### Elastic constant C44 and volume per atom of elemental crystals

We calculate the elastic constant C44 and volume per atom of 9 elemental crystals with Tersoff, using LAMMPS 22 Jul 2025, and collect the results in the table below.

| crystal | structure | C44 (GPa) | volume per atom (Å³) |
|---|---|---|---|
| Ge | P4_32_12 | 22.9 | 21.8 |
| Ge | R-3 | 26.0 | 20.9 |
| Ge | I4/mmm | 51.5 | 24.2 |
| Ge | diamond | 66.8 | 22.6 |
| C | P6_3/mmc | 537.9 | 5.7 |
| Si | I4/mmm | 42.7 | 21.3 |
| Si | R-3 | 29.8 | 18.2 |
| C | diamond | 641.3 | 5.7 |
| Ge | P6_3/mmc | 53.6 | 22.6 |

In this table, elastic constant C44 and volume per atom show no clear relation. The elastic constant C44 ranges from 22.9 GPa for Ge (P4_32_12) to 641.3 GPa for C (diamond). For the 5 crystals that contain germanium, the mean elastic constant C44 is 44.2 GPa. For all others it is 312.9 GPa.